## Crystals that contain yttrium: calculated Poisson's ratio, Debye temperature and formation energy

The table below lists the Poisson's ratio, Debye temperature and formation energy of 11 crystals that contain yttrium. I calculated all values with PBEsol in Quantum ESPRESSO.

```
crystal         structure  Poisson's ratio  elastic Debye temperature (K)  formation energy (eV/atom)
KYO2                 R-3m            0.246                          473.1                     -2.8381
Y2ScN3               Immm            0.202                          685.3                     -1.9014
YAlO3    cubic perovskite            0.221                          796.1                     -3.3092
YPtSb        half-Heusler            0.293                          273.6                     -1.2266
Y3AlO6                 R3            0.301                          528.6                     -3.4283
YScO3            P6_3/mmc            0.306                          562.3                     -3.6396
Y3Cu2Au             P-3m1            0.311                          262.4                     -0.4392
Y3Zn2Tl             P-3m1            0.279                          258.5                     -0.3847
YCu5               P6/mmm            0.323                          355.2                     -0.1944
Y3TiN4              Pm-3m            0.200                          686.8                     -1.7260
Y3Mg2Tl             P-3m1            0.269                          252.9                     -0.2506
```

Of all the crystals here, YAlO3 has the highest Debye temperature (796.1 K), while Y3Mg2Tl has the lowest (252.9 K). Crystals with a higher Debye temperature mostly have a lower formation energy. The tendency does not hold for Y3TiN4 and Y3AlO6. The Debye temperature of Y3TiN4 is 686.8 K and that of Y3AlO6 is 528.6 K, but the formation energy of Y3TiN4, -1.7260 eV/atom, is higher than the -3.4283 eV/atom of Y3AlO6. Another case I want to point out involves YAlO3 and YScO3. I obtain a Debye temperature of 796.1 K for YAlO3 and 562.3 K for YScO3, so YAlO3 has the higher Debye temperature. The formation energy of YAlO3, however, is higher, with -3.3092 eV/atom for YAlO3 against -3.6396 eV/atom for YScO3. If I take the 4 crystals that contain oxygen, their Debye temperatures average 590.0 K. For the rest of the table the average is 396.4 K.